We calculated outward shift of the neighbours and defect formation energy for 10 nitrogen vacancies with PBE in the unnamed plane-wave code, and the results are collected in the table below.

| crystal | crystal structure | defect | mean outward shift of neighbours (Å) | defect formation energy (eV) |
|---|---|---|---|---|
| In2PN | P-4m2 | N vacancy, cell of 31 atoms | 0.07 | 0.4 |
| Sc5InN6 | P2/m | N vacancy (site 3 of 4), cell of 23 atoms | 0.07 | 3.7 |
| Zr3TiN2 | Amm2 | N vacancy (next to 2 Ti and 4 Zr), cell of 23 atoms | 0.06 | 4.0 |
| Zr5C2N3 | R-3m | N vacancy (site 2 of 2), cell of 39 atoms | 0.06 | 2.9 |
| Hf2TiNb3N6 | P3m1 | N vacancy (site 5 of 6), cell of 47 atoms | 0.02 | 2.9 |
| Mn2HN | R-3m | N vacancy, cell of 27 atoms | 0.01 | 0.8 |
| Al5GaN6 | Cm | N vacancy (site 3 of 6), cell of 35 atoms | -0.02 | 5.8 |
| AlGa5In2N8 | Pm | N vacancy (site 8 of 8), cell of 31 atoms | -0.02 | 3.4 |
| WMoN2 | Pmm2 | N vacancy (next to 2 Mo and 4 W), cell of 31 atoms | -0.03 | -0.1 |
| Ge2SiN4 | Pm | N vacancy (site 8 of 8), cell of 41 atoms | -0.06 | 4.2 |

For defect formation energy, the range runs from -0.1 eV for the N vacancy in WMoN2 up to 5.8 eV for the N vacancy in Al5GaN6. Knowing the defect formation energy of a crystal here tells you little about its outward shift of the neighbours. We treat the defects as neutral and take the pure elements as the source and sink for exchanged atoms.